**Point defects in crystals that contain phosphorus compared by maximum atomic spin moment and gap between filled and empty levels**

The table lists the maximum atomic spin moment and gap between filled and empty levels of 7 point defects in crystals that contain phosphorus, calculated with r2SCAN+D3(BJ) in the unnamed plane-wave code.

```json
[
  {"crystal": "AlP", "crystal structure": "zinc blende", "defect": "P vacancy, cell of 53 atoms", "max. spin moment of an atom (μB)": 0.05, "gap between filled and empty levels (eV)": 0.000},
  {"crystal": "Mg2PN3", "crystal structure": "Cmc2_1", "defect": "In-doped, cell of 48 atoms", "max. spin moment of an atom (μB)": 0.17, "gap between filled and empty levels (eV)": 0.442},
  {"crystal": "TiPBr", "crystal structure": "P3m1", "defect": "Ge-doped, cell of 27 atoms", "max. spin moment of an atom (μB)": 0.17, "gap between filled and empty levels (eV)": 0.000},
  {"crystal": "GaP", "crystal structure": "wurtzite", "defect": "Se-doped, cell of 48 atoms", "max. spin moment of an atom (μB)": 0.20, "gap between filled and empty levels (eV)": 0.000},
  {"crystal": "Al3B2AsP4", "crystal structure": "R3m", "defect": "P vacancy (site 3 of 4), cell of 39 atoms", "max. spin moment of an atom (μB)": 0.30, "gap between filled and empty levels (eV)": 0.000},
  {"crystal": "Al2PBrCl2", "crystal structure": "P2/m", "defect": "Zr-doped, cell of 24 atoms", "max. spin moment of an atom (μB)": 0.43, "gap between filled and empty levels (eV)": 0.589},
  {"crystal": "AsPO4", "crystal structure": "Pnma", "defect": "Si-doped, cell of 48 atoms", "max. spin moment of an atom (μB)": 0.60, "gap between filled and empty levels (eV)": 0.833}
]
```

Crystals with a larger gap between filled and empty levels mostly have a larger maximum atomic spin moment as well. In-doped Mg2PN3 and the P vacancy in Al3B2AsP4 go against this: In-doped Mg2PN3 has the larger gap between filled and empty levels (0.442 eV against 0.000 eV), yet its maximum atomic spin moment is smaller (0.17 μB against 0.30 μB). Of all the entries, Si-doped AsPO4 has the largest maximum atomic spin moment, at 0.60 μB. The smallest is that of the P vacancy in AlP, at 0.05 μB.